**Calculated defect formation energy and outward shift of the neighbours of nitrogen vacancies in crystals that contain nitrogen**

For 13 nitrogen vacancies in crystals that contain nitrogen, the defect formation energy and outward shift of the neighbours were determined by calculation. The method was PBEsol and the code was the unnamed code.

| crystal | crystal structure | defect | defect formation energy (eV) | mean outward shift of neighbours (Å) |
|---|---|---|---|---|
| BN | wurtzite | N vacancy, cell of 35 atoms | 8.0 | 0.0 |
| TaNb3VN5 | P3m1 | N vacancy (site 4 of 5), cell of 39 atoms | 4.7 | 0.0 |
| Sc3Al3GaIn4BN12 | P3 | N vacancy (site 1 of 8), cell of 23 atoms | 3.9 | 0.5 |
| Si2Ge3SnN8 | Pm | N vacancy (site 4 of 8), cell of 27 atoms | 3.9 | −0.1 |
| ZrHfTiN3 | Imm2 | N vacancy (site 1 of 3), cell of 29 atoms | 3.1 | 0.1 |
| ZrTi4N5 | C2/m | N vacancy (next to 6 Ti), cell of 29 atoms | 2.9 | 0.1 |
| Ge3N4 | P31c | N vacancy (site 3 of 4), cell of 27 atoms | 2.7 | −0.1 |
| Hf2Ti2NbN5 | Imm2 | N vacancy (site 5 of 5), cell of 49 atoms | 2.5 | 0.0 |
| TiNbCN | C2/m | N vacancy (next to 2 Nb and 4 Ti), cell of 31 atoms | 2.2 | 0.1 |
| AlIn7N8 | Cm | N vacancy (site 1 of 6), cell of 31 atoms | 1.9 | 0.0 |
| Ti2VCN2 | P3m1 | N vacancy (next to 3 Ti and 3 V), cell of 23 atoms | 1.9 | 0.1 |
| Hf3Ge3N8 | Imm2 | N vacancy (next to 3 Ge and 1 Hf), cell of 27 atoms | 1.7 | 0.0 |
| TaW7N8 | Pm | N vacancy (site 8 of 8), cell of 31 atoms | 0.7 | 0.0 |

The N vacancy in BN shows the highest defect formation energy of the set (8.0 eV). At the other end lies the N vacancy in TaW7N8, with 0.7 eV. No clear relationship between the outward shift of the neighbours and the defect formation energy emerges from this table.